### A look at crystals of space group P3m1 that contain carbon through their density of states near the Fermi level, formation energy and lattice parameter a

None of the numbers in this table were measured. They are the density of states near the Fermi level, formation energy and lattice parameter a of 7 crystals of space group P3m1 that contain carbon, computed with TPSS in VASP.

```json
[
  {"crystal": "TaSiC2", "DOS within 0.2 eV of the Fermi level (states/eV per atom)": 0.5, "formation energy (eV/atom)": 0.0445, "a (Å)": 3.204},
  {"crystal": "TaSi2C3", "DOS within 0.2 eV of the Fermi level (states/eV per atom)": 0.4, "formation energy (eV/atom)": -0.0709, "a (Å)": 3.164},
  {"crystal": "HfTi2CN2", "DOS within 0.2 eV of the Fermi level (states/eV per atom)": 0.4, "formation energy (eV/atom)": -1.5649, "a (Å)": 3.108},
  {"crystal": "MoSi2C3", "DOS within 0.2 eV of the Fermi level (states/eV per atom)": 0.3, "formation energy (eV/atom)": 0.0513, "a (Å)": 3.097},
  {"crystal": "WSiC2", "DOS within 0.2 eV of the Fermi level (states/eV per atom)": 0.3, "formation energy (eV/atom)": 0.2615, "a (Å)": 3.095},
  {"crystal": "WSi2C3", "DOS within 0.2 eV of the Fermi level (states/eV per atom)": 0.3, "formation energy (eV/atom)": 0.0659, "a (Å)": 3.091},
  {"crystal": "TiMoC", "DOS within 0.2 eV of the Fermi level (states/eV per atom)": 0.6, "formation energy (eV/atom)": -0.5182, "a (Å)": 3.004}
]
```

Among these crystals, no consistent link between the formation energy and the lattice parameter a stands out. No crystal here exceeds TaSiC2 in lattice parameter a, which reaches 3.204 Å, and none falls below TiMoC, at 3.004 Å.